## Results for crystals with the bcc structure: density of states near the Fermi level and Fermi velocity

This table lists the density of states near the Fermi level and Fermi velocity of 8 crystals with the bcc structure, as calculated with WC+SOC in Elk. The crystal structures had been relaxed with PBEsol before these calculations.

| crystal | DOS within 0.2 eV of the Fermi level (states/eV per atom) | mean Fermi velocity (×10⁵ m/s) |
|---|---|---|
| Ag | 0.3 | 13.74 |
| W | 0.4 | 7.94 |
| In | 0.5 | 15.14 |
| Na | 0.5 | 10.62 |
| Cr | 0.7 | 5.38 |
| K | 0.8 | 8.13 |
| Ta | 1.4 | 5.97 |
| V | 1.7 | 4.09 |

The highest density of states near the Fermi level in the table belongs to V (1.7 states/eV per atom), the lowest to Ag (0.3 states/eV per atom). As a rule, a higher density of states near the Fermi level goes with a lower Fermi velocity in this table, though not in every case. Compared with W, In has the higher density of states near the Fermi level (0.5 states/eV per atom against 0.4 states/eV per atom), yet its Fermi velocity, at 15.14 ×10⁵ m/s against 7.94 ×10⁵ m/s, is higher.